The table below lists the longitudinal speed of sound and Debye temperature of 9 crystals that contain cobalt. I calculated all values with PET-OMat-S in UPET 0.3.1.

| crystal | longitudinal speed of sound (km/s) | elastic Debye temperature (K) |
|---|---|---|
| Ti5Co11 (P4mm) | 5.76 | 430.2 |
| CoNiMo2Si8 (P2/m) | 6.97 | 502.9 |
| Co2IN (P3m1) | 3.74 | 254.1 |
| Co2NiPd (P4/mmm) | 5.40 | 421.7 |
| CoCu3 (R-3m) | 5.08 | 378.0 |
| Co2Ni4P3 (Amm2) | 6.23 | 438.3 |
| Fe2CoPt2 (I4mm) | 4.43 | 298.1 |
| TiCo4W (F-43m) | 5.90 | 482.9 |
| Fe3CoB2 (Fmm2) | 7.24 | 641.5 |

I find the highest longitudinal speed of sound for Fe3CoB2 (7.24 km/s) and the lowest for Co2IN (3.74 km/s). In most cases, the crystal with the higher longitudinal speed of sound also has the higher Debye temperature. Not every pair follows this. For Co2Ni4P3 the longitudinal speed of sound is 6.23 km/s and for TiCo4W it is 5.90 km/s, so Co2Ni4P3 has the higher longitudinal speed of sound, yet the Debye temperature of Co2Ni4P3, 438.3 K, is lower than that of TiCo4W, 482.9 K.